Computed density, band gap and volume per atom for crystals of two elements

We calculated the density, band gap and volume per atom of 7 crystals of two elements using r2SCAN0 as implemented in the unnamed code. The table below collects the values.

| crystal | structure | density (g/cm³) | band gap (eV) | volume per atom (Å³) |
|---|---|---|---|---|
| CsI | CsCl type | 4.4 | 5.87 | 48.9 |
| MoS2 | R3m | 5.0 | 2.09 | 17.7 |
| SrCl2 | fluorite | 3.1 | 7.67 | 28.3 |
| KI | rock salt | 3.1 | 5.99 | 44.1 |
| CsBr | CsCl type | 4.4 | 6.74 | 40.3 |
| NiO | rock salt | 6.8 | 4.88 | 9.1 |
| NaCl | rock salt | 2.2 | 7.78 | 21.8 |

Crystals with a higher density mostly had a smaller band gap. A counterexample came from CsBr and KI: with 4.4 g/cm³ the density of CsBr was higher than the 3.1 g/cm³ of KI, but its band gap of 6.74 eV was larger than 5.99 eV.